Shear modulus, transverse speed of sound and longitudinal speed of sound across a set of crystals that contain sulfur

Here we look at 10 crystals that contain sulfur. For each one, the shear modulus, transverse speed of sound and longitudinal speed of sound were computed with PET-OMat-S, using UPET 0.3.1, and the results are collected in the table.

| crystal | structure | shear modulus (GPa) | transverse speed of sound (km/s) | longitudinal speed of sound (km/s) |
|---|---|---|---|---|
| Ge4SeS3 | Cmmm | 34 | 2.71 | 4.770 |
| Sr3SeS2 | P-3m1 | 30 | 2.78 | 4.677 |
| Ga2Cu2Se3S | C2 | 29 | 2.39 | 4.466 |
| SiSn3S8 | C2 | 12 | 1.92 | 3.040 |
| Al2CuAsS2 | I-4m2 | 36 | 3.20 | 5.913 |
| Zn2Cd2Se3S | Fmm2 | 21 | 2.06 | 3.984 |
| NaFeS2O8 | C2/m | 27 | 3.07 | 5.075 |
| Cd3TeSeS | Imm2 | 15 | 1.71 | 3.491 |
| BeCuS2 | P-4m2 | 30 | 2.91 | 5.916 |
| Nb5TeSeS2 | Cm | 62 | 2.93 | 5.177 |

There is a tendency here, though not a strict law. A higher transverse speed of sound generally goes with a higher longitudinal speed of sound. NaFeS2O8 and BeCuS2 run against this tendency. NaFeS2O8 has the higher transverse speed of sound of the two (3.07 km/s and 2.91 km/s), while its longitudinal speed of sound is lower (5.075 km/s and 5.916 km/s). Of all the crystals listed, BeCuS2 has the highest longitudinal speed of sound and SiSn3S8 the lowest longitudinal speed of sound, with 5.916 km/s and 3.040 km/s. Averaged over the 3 crystals that contain copper, the longitudinal speed of sound is 5.432 km/s, compared with 4.316 km/s for the remaining crystals.